Below are 11 oxygen interstitials. We calculated their density of states near the Fermi level, defect formation energy and maximum shift of a host atom with PBEsol, using the unnamed plane-wave code.

| crystal | crystal structure | defect | DOS within 0.4 eV of the Fermi level (states/eV per atom) | defect formation energy (eV) | max. shift of a host atom (Å) |
|---|---|---|---|---|---|
| LaCu7O12 | Im-3 | O interstitial, cell of 41 atoms | 0.455 | 2.314 | 0.5 |
| NbPt8 | I4/mmm | O interstitial, cell of 28 atoms | 0.765 | 2.144 | 0.3 |
| CrMo3N4 | P-3m1 | O interstitial, cell of 33 atoms | 0.448 | 1.594 | 0.5 |
| W3Si5Ge | Fmm2 | O interstitial, cell of 28 atoms | 0.203 | 1.563 | 0.3 |
| ZrTi4N5 | I4/m | O interstitial, cell of 31 atoms | 0.375 | 1.334 | 0.4 |
| PdPtGe2 | Pmn2_1 | O interstitial, cell of 33 atoms | 0.292 | 0.465 | 0.6 |
| TaSi2 | P6_222 | O interstitial, cell of 28 atoms | 0.286 | 0.026 | 0.2 |
| TaNbCo6 | P-6m2 | O interstitial, cell of 25 atoms | 1.024 | −1.020 | 0.3 |
| TiSi | Pnma | O interstitial, cell of 33 atoms | 0.452 | −1.363 | 0.2 |
| HfTiSi4 | F222 | O interstitial, cell of 37 atoms | 0.324 | −1.416 | 0.6 |
| Nb15In | Pm-3m | O interstitial, cell of 33 atoms | 0.986 | −3.476 | 0.4 |

Knowing the density of states near the Fermi level of a crystal in this table does not help you guess its defect formation energy. Split the table into two groups. The 3 crystals that contain niobium have a mean density of states near the Fermi level of 0.925 states/eV per atom. The rest have a mean of 0.354 states/eV per atom. The density of states near the Fermi level spans from 0.203 states/eV per atom for the O interstitial in W3Si5Ge to 1.024 states/eV per atom for the O interstitial in TaNbCo6. The O interstitial in LaCu7O12 and the O interstitial in TiSi have almost the same density of states near the Fermi level, 0.455 states/eV per atom and 0.452 states/eV per atom. Their defect formation energy differs clearly: 2.314 eV for the O interstitial in LaCu7O12, −1.363 eV for the O interstitial in TiSi.